Using PBEsol in the unnamed code, the Debye temperature, mean nearest-neighbour distance and longitudinal speed of sound were calculated for 13 crystals that contain bismuth, and these values make up the table below.

\begin{tabular}{lrrrr}
\hline
crystal & structure & elastic Debye temperature (K) & mean nearest-neighbour distance (Å) & longitudinal speed of sound (km/s) \\
\hline
La4Pt4BiSb3 & P-43m & 205 & 2.92 & 3.698 \\
Th2BiN2 & I4/mmm & 234 & 2.59 & 3.546 \\
NaZr2BiO6 & R3 & 436 & 2.11 & 5.603 \\
Al2In2BiAs3 & Pm & 249 & 2.53 & 4.130 \\
Mg4Bi2O & I4/mmm & 248 & 2.41 & 3.837 \\
TiBiO3 & cubic perovskite & 347 & 2.12 & 5.526 \\
KBiO2 & R-3m & 311 & 2.51 & 4.337 \\
Ga2In2Bi3As & Pmm2 & 168 & 2.70 & 3.102 \\
V2Fe2BiSb & P-4m2 & 290 & 2.50 & 4.928 \\
AlGaBiP & P3m1 & 244 & 2.46 & 4.079 \\
Li7BiO6 & R3 & 535 & 1.93 & 5.965 \\
LiIn2BiS2 & I-4m2 & 175 & 2.54 & 3.120 \\
ZrTiCo2Bi2 & P-4m2 & 313 & 2.61 & 4.648 \\
\hline
\end{tabular}

- The mean nearest-neighbour distance and the longitudinal speed of sound appear to be inversely linked, since a larger mean nearest-neighbour distance generally comes with a lower longitudinal speed of sound in this set.
- Not all crystals fit this pattern, as the case of ZrTiCo2Bi2 and Mg4Bi2O shows: the mean nearest-neighbour distance of ZrTiCo2Bi2 is larger (2.61 Å against 2.41 Å), while its longitudinal speed of sound is higher (4.648 km/s against 3.837 km/s).
- This is not the only exception, as the values for La4Pt4BiSb3 and LiIn2BiS2 show too: at 2.92 Å, the mean nearest-neighbour distance of La4Pt4BiSb3 is larger than the 2.54 Å of LiIn2BiS2, but the longitudinal speed of sound of La4Pt4BiSb3, 3.698 km/s, is higher than the 3.120 km/s of LiIn2BiS2.
- The two ends of the range of mean nearest-neighbour distance are La4Pt4BiSb3, with the largest mean nearest-neighbour distance of 2.92 Å, and Li7BiO6, with the smallest mean nearest-neighbour distance of 1.93 Å.